**Crystals of space group P-3m1: mean nearest-neighbour distance and formation energy**

GPAW 26.7.0 calculations with PBE+D3(BJ) provided the mean nearest-neighbour distance and formation energy of the 16 crystals of space group P-3m1 in the table. Unlike the other columns, the mean atomic mass is obtained directly from the formula and not from the calculations.

```
crystal	mean atomic mass (u)	mean nearest-neighbour distance (Å)	formation energy (eV/atom)
TaSn2Te6	131.55	2.906	-0.1327
Cd2Sb2Te5	122.93	2.994	-0.2010
Ta3Br8	107.46	2.625	-1.0502
Ca2Sb2Te5	106.85	3.069	-0.7790
MoTeSe	100.84	2.593	-0.4598
TaSn2Se6	99.13	2.676	-0.4687
W2TeS3	98.58	2.465	-0.6896
Zr2TeSe3	91.16	2.731	-1.2333
TiSn2Se6	84.35	2.666	-0.5888
ZnAg2SiSe4	78.14	2.478	-0.0768
Zr5Se8S2	76.80	2.647	-1.4195
ZrTi4Se10	71.49	2.571	-1.1561
TaSn2S6	67.86	2.537	-0.7187
ZnCd2Cl6	55.88	2.591	-1.1902
HfTi3S8	48.21	2.432	-1.4811
ZrSb2H2O6	39.34	1.822	-1.3887
```

Where the mean nearest-neighbour distance is larger, the mean atomic mass is mostly higher too. Zr2TeSe3 departs from this tendency: its mean nearest-neighbour distance is larger than that of Ta3Br8 (2.731 Å against 2.625 Å), yet its mean atomic mass is lower (91.16 u against 107.46 u). The mean nearest-neighbour distance of W2TeS3 (2.465 Å) is close to that of HfTi3S8 (2.432 Å). Their mean atomic mass, however, differs clearly, at 98.58 u and 48.21 u.